# Ionisation energy and minimum direct gap for a set of films with (11-20) faces that contain oxygen

The table below lists the ionisation energy and minimum direct gap of 15 films with (11-20) faces that contain oxygen, calculated with PBEsol in VASP.

| crystal | crystal structure | film | ionisation energy (eV) | minimum direct gap (eV) |
|---|---|---|---|---|
| SrCa3O4(11-20) | R-3m | 8.6 Å | 3.40 | 1.994 |
| ScZnAlO4(11-20) | R3m | 8.1 Å | 4.96 | 2.497 |
| CaAlInO4(11-20) | R3m | 5.1 Å | 5.11 | 1.807 |
| InAgO2(11-20) | R-3m | 9.9 Å | 5.12 | 0.440 |
| MgZnCdO3(11-20) | P3m1 | 6.2 Å | 5.24 | 1.012 |
| Al2CO(11-20) | P-6m2 | 6.9 Å | 5.30 | 2.485 |
| AlInCO(11-20) | P3m1 | 3.5 Å | 5.37 | 1.563 |
| MgZnCd2O4(11-20) | P3m1 | 8.5 Å | 5.59 | 0.822 |
| ZnCd2HgO4(11-20) | P3m1 | 5.2 Å | 5.69 | 1.126 |
| MgZn3O4(11-20) | P3m1 | 4.9 Å | 5.84 | 1.880 |
| ScZnGaO4(11-20) | R3m | 8.2 Å | 5.93 | 2.577 |
| MgGaInO4(11-20) | R3m | 6.7 Å | 6.13 | 1.845 |
| HfZnO3(11-20) | R3c | 5.3 Å | 6.58 | 2.813 |
| Li2NbSbO6(11-20) | R-3 | 10.3 Å | 7.24 | 2.241 |
| PdAs2O6(11-20) | P-31m | 4.9 Å | 7.42 | 1.659 |

In this set of crystals, minimum direct gap and ionisation energy do not appear to be related in any clear way. The highest ionisation energy in the table is found for PdAs2O6(11-20) (7.42 eV), and the lowest ionisation energy for SrCa3O4(11-20) (3.40 eV).